### Films with (110) faces that contain antimony: band gap and surface energy

In this example we look at 8 films with (110) faces that contain antimony. For each of them the table gives the band gap and surface energy, all calculated with r2SCAN using the unnamed plane-wave code.

```
crystal          crystal structure    film  band gap (eV)  surface energy (J/m²)
GaAlSb2(110)                 I-42d   4.3 Å            1.5                   0.50
Sr2MgSb2(110)               Cmc2_1   9.2 Å            1.1                   0.83
In2SbAs(110)                 I-42d   6.7 Å            0.5                   0.53
BeSnSb2(110)                 I-42d  10.7 Å            0.2                   0.70
YPtSb(110)            half-Heusler  13.9 Å            0.0                   1.24
Hf2AlPt2Sb(110)              I-42d   8.8 Å            0.0                   1.93
Hf2InPt2Sb(110)              I-42d   6.7 Å            0.0                   1.85
NbRuSb(110)           half-Heusler   6.6 Å            0.0                   1.99
```

If we sort the table by surface energy, NbRuSb(110) comes out on top with 1.99 J/m², and GaAlSb2(110) sits at the bottom with 0.50 J/m². There is a clear inverse trend between the band gap and the surface energy. On the whole, the crystals with a larger band gap show a lower surface energy. The comparison of Sr2MgSb2(110) with In2SbAs(110) goes against the trend. Although Sr2MgSb2(110) has the larger band gap of the two, 1.1 eV rather than 0.5 eV, its surface energy is higher: 0.83 J/m² against 0.53 J/m². If we separate the crystals that contain platinum from the others, we find a mean surface energy of 1.67 J/m² for these 3 and 0.91 J/m² for the remaining ones.